Formation energy and minimum direct gap computed for crystals of space group P4/nbm

I calculated the formation energy and minimum direct gap of 9 crystals of space group P4/nbm with PBEsol, using the unnamed code, and the values are collected in the table below. One caveat: calculations of this sort cannot confirm that every crystal here can be made, and some are only known on paper.

```json
[
  {"crystal": "SrAlGaSe4", "formation energy (eV/atom)": -1.148, "minimum direct gap (eV)": 1.990},
  {"crystal": "SrAlGaS4", "formation energy (eV/atom)": -1.342, "minimum direct gap (eV)": 2.784},
  {"crystal": "BiVO4", "formation energy (eV/atom)": -1.964, "minimum direct gap (eV)": 1.384},
  {"crystal": "ZrGeO4", "formation energy (eV/atom)": -2.612, "minimum direct gap (eV)": 3.643},
  {"crystal": "LaAl2BiO6", "formation energy (eV/atom)": -2.768, "minimum direct gap (eV)": 3.179},
  {"crystal": "ZrSiO4", "formation energy (eV/atom)": -3.115, "minimum direct gap (eV)": 3.512},
  {"crystal": "LaScAl2O6", "formation energy (eV/atom)": -3.249, "minimum direct gap (eV)": 2.875},
  {"crystal": "YTaO4", "formation energy (eV/atom)": -3.318, "minimum direct gap (eV)": 4.266},
  {"crystal": "LaLuAl2O6", "formation energy (eV/atom)": -3.330, "minimum direct gap (eV)": 3.432}
]
```

I get the largest minimum direct gap for YTaO4 (4.266 eV) and the smallest minimum direct gap for BiVO4 (1.384 eV). I see a general trend: a higher formation energy usually comes with a smaller minimum direct gap. Compare ZrGeO4 with LaScAl2O6. The formation energy of ZrGeO4 is -2.612 eV/atom, that of LaScAl2O6 -3.249 eV/atom, but the minimum direct gap of ZrGeO4, 3.643 eV, is larger than that of LaScAl2O6, 2.875 eV.